Results for crystals of space group F-43m (elastic constant C44, transverse speed of sound and Young's modulus)

The table lists 13 crystals of space group F-43m with their elastic constant C44, transverse speed of sound and Young's modulus. Every value comes from my MACE-MPA-0 calculations in MACE.

```json
[
  {"crystal": "MnAlFeNi", "C44 (GPa)": 139.69, "transverse speed of sound (km/s)": 3.4, "Young's modulus (GPa)": 201},
  {"crystal": "AlCoCuIr", "C44 (GPa)": 117.34, "transverse speed of sound (km/s)": 2.5, "Young's modulus (GPa)": 184},
  {"crystal": "ZnAl4CdO8", "C44 (GPa)": 110.82, "transverse speed of sound (km/s)": 4.0, "Young's modulus (GPa)": 197},
  {"crystal": "Mn2FeSb", "C44 (GPa)": 104.75, "transverse speed of sound (km/s)": 2.6, "Young's modulus (GPa)": 149},
  {"crystal": "MgZnGa4O8", "C44 (GPa)": 100.84, "transverse speed of sound (km/s)": 3.6, "Young's modulus (GPa)": 189},
  {"crystal": "BaSrHfTiO6", "C44 (GPa)": 95.95, "transverse speed of sound (km/s)": 3.8, "Young's modulus (GPa)": 245},
  {"crystal": "TiAlCuRh", "C44 (GPa)": 94.84, "transverse speed of sound (km/s)": 2.5, "Young's modulus (GPa)": 126},
  {"crystal": "MnAlNiSi", "C44 (GPa)": 88.38, "transverse speed of sound (km/s)": 3.2, "Young's modulus (GPa)": 163},
  {"crystal": "MnFePdSi", "C44 (GPa)": 75.62, "transverse speed of sound (km/s)": 2.5, "Young's modulus (GPa)": 133},
  {"crystal": "AlNiWMo", "C44 (GPa)": 57.88, "transverse speed of sound (km/s)": 1.9, "Young's modulus (GPa)": 111},
  {"crystal": "LiMgPdSn", "C44 (GPa)": 56.63, "transverse speed of sound (km/s)": 2.3, "Young's modulus (GPa)": 86},
  {"crystal": "Ga4CdSnO8", "C44 (GPa)": 19.45, "transverse speed of sound (km/s)": 1.8, "Young's modulus (GPa)": 58},
  {"crystal": "CaLiZn2", "C44 (GPa)": 5.14, "transverse speed of sound (km/s)": 1.4, "Young's modulus (GPa)": 21}
]
```

ZnAl4CdO8 comes out on top in transverse speed of sound at 4.0 km/s, while CaLiZn2 sits at the bottom with 1.4 km/s. As far as I can see, Young's modulus and transverse speed of sound tend to rise together here. I'd point out AlCoCuIr and Mn2FeSb as a counterexample. AlCoCuIr has a Young's modulus of 184 GPa and Mn2FeSb one of 149 GPa, while their transverse speeds of sound are 2.5 km/s and 2.6 km/s, so the transverse speed of sound of AlCoCuIr is lower. The 4 crystals that contain oxygen have a mean transverse speed of sound of 3.3 km/s. For the others it is 2.5 km/s.